**Net spin moments per atom of crystals that contain tellurium from calculation**

Calculations with r2SCAN+rVV10 in VASP supplied the net spin moments per atom shown here for 17 crystals that contain tellurium. Prior to these calculations, rev-vdW-DF2 was used to relax the structures. Values of mean atomic mass follow from the formula alone.

| crystal | structure | net moment per atom (μB) | mean atomic mass (u) |
|---|---|---|---|
| FeTe | P4/nmm | 1.222 | 91.72 |
| MnFeTeSe | Pmm2 | 1.066 | 79.34 |
| MoTe2 | Pa-3 | 0.677 | 117.05 |
| MnPTe3 | R-3 | 0.604 | 93.74 |
| CrSiTe3 | R-3 | 0.600 | 92.58 |
| HfCrTe2S2 | P2/m | 0.432 | 91.63 |
| Mo2GePbTe6 | R3 | 0.416 | 123.73 |
| VPtTe2Se2 | P-6m2 | 0.215 | 109.86 |
| VMoTe2Se2 | P-6m2 | 0.167 | 93.34 |
| VMoTe3Se | P3m1 | 0.164 | 101.44 |
| TiMoTe2S2 | P-6m2 | 0.028 | 77.19 |
| MnSbTe3 | C2/m | 0.000 | 111.90 |
| Mn4Te3Se | P4mm | 0.000 | 85.19 |
| FeTe | Cmme | 0.000 | 91.72 |
| MnPTe3 | C2/m | 0.000 | 93.74 |
| MnAsTe3 | C2/m | 0.000 | 102.53 |
| MnBiTe3 | C2/m | 0.000 | 129.34 |

In this set, knowing the net spin moment per atom of a crystal says little about its mean atomic mass. Of the entries, 3 contain iron. Their mean net spin moment per atom is 0.763 μB, against 0.236 μB for the remainder.